## The formation energy and effective hole mass of crystals of space group P4mm, calculated

The table gives formation energy and effective hole mass for 9 crystals of space group P4mm, calculated with PBEsol in CP2K.

```
crystal	formation energy (eV/atom)	hole mass (mₑ)
ScAl2GaN4	-1.189	0.303
HfSnPb2O6	-1.976	0.616
Ti2SnPbO6	-2.390	0.431
Ti2GePbO6	-2.359	0.649
ZrTiPb2O6	-2.478	0.478
CaTi2PbO6	-2.817	0.790
CsNbO3	-2.495	1.584
Sr2HfTiO6	-3.391	1.241
K3TaNb2O9	-2.665	1.542
```

CsNbO3 has the largest effective hole mass in the table, at 1.584 mₑ, and ScAl2GaN4 the smallest, at 0.303 mₑ. Crystals with a larger effective hole mass mostly have a lower formation energy. One exception: HfSnPb2O6 has a larger effective hole mass than Ti2SnPbO6, 0.616 mₑ against 0.431 mₑ, but a higher formation energy, −1.976 eV/atom against −2.390 eV/atom. Taking the 5 crystals that contain lead, the effective hole mass averages 0.593 mₑ, against 1.167 mₑ for the remainder.